# Density of states near the Fermi level, Fermi velocity and formation energy of crystals of space group P3m1: calculated values

For 11 crystals of space group P3m1, the density of states near the Fermi level, Fermi velocity and formation energy were calculated with PBE using GPAW, and the values are given below.

```json
[
  {"crystal": "VPbSbN", "DOS within 0.2 eV of the Fermi level (states/eV per atom)": 0.56, "mean Fermi velocity (×10⁵ m/s)": 6.011, "formation energy (eV/atom)": -0.1620},
  {"crystal": "MnCdPI", "DOS within 0.2 eV of the Fermi level (states/eV per atom)": 0.49, "mean Fermi velocity (×10⁵ m/s)": 3.642, "formation energy (eV/atom)": -0.0608},
  {"crystal": "AuPdSiSb", "DOS within 0.2 eV of the Fermi level (states/eV per atom)": 0.42, "mean Fermi velocity (×10⁵ m/s)": 8.174, "formation energy (eV/atom)": -0.1233},
  {"crystal": "NbVSi", "DOS within 0.2 eV of the Fermi level (states/eV per atom)": 0.64, "mean Fermi velocity (×10⁵ m/s)": 4.192, "formation energy (eV/atom)": 0.0356},
  {"crystal": "CuAgSnBi", "DOS within 0.2 eV of the Fermi level (states/eV per atom)": 0.40, "mean Fermi velocity (×10⁵ m/s)": 8.245, "formation energy (eV/atom)": 0.0431},
  {"crystal": "InAuPdSb", "DOS within 0.2 eV of the Fermi level (states/eV per atom)": 0.36, "mean Fermi velocity (×10⁵ m/s)": 8.251, "formation energy (eV/atom)": -0.3250},
  {"crystal": "TiMoN", "DOS within 0.2 eV of the Fermi level (states/eV per atom)": 0.42, "mean Fermi velocity (×10⁵ m/s)": 4.727, "formation energy (eV/atom)": -0.8332},
  {"crystal": "InCuO2", "DOS within 0.2 eV of the Fermi level (states/eV per atom)": 0.45, "mean Fermi velocity (×10⁵ m/s)": 1.864, "formation energy (eV/atom)": -0.8393},
  {"crystal": "VTlSnC", "DOS within 0.2 eV of the Fermi level (states/eV per atom)": 0.63, "mean Fermi velocity (×10⁵ m/s)": 2.452, "formation energy (eV/atom)": 0.9544},
  {"crystal": "TaWPC", "DOS within 0.2 eV of the Fermi level (states/eV per atom)": 0.92, "mean Fermi velocity (×10⁵ m/s)": 2.673, "formation energy (eV/atom)": 0.1208},
  {"crystal": "InPdSn", "DOS within 0.2 eV of the Fermi level (states/eV per atom)": 0.38, "mean Fermi velocity (×10⁵ m/s)": 8.395, "formation energy (eV/atom)": -0.2670}
]
```

The lowest density of states near the Fermi level was calculated for InAuPdSb and the highest for TaWPC, with values of 0.36 states/eV per atom and 0.92 states/eV per atom respectively. Where the density of states near the Fermi level is higher, the Fermi velocity is mostly lower. Against the trend, a higher density of states near the Fermi level is found for NbVSi than for InCuO2 (0.64 states/eV per atom and 0.45 states/eV per atom), whereas the Fermi velocity of NbVSi is higher: 4.192 ×10⁵ m/s, compared with 1.864 ×10⁵ m/s. For the 3 entries that contain palladium, the mean density of states near the Fermi level comes to 0.39 states/eV per atom. The other entries give a mean of 0.56 states/eV per atom.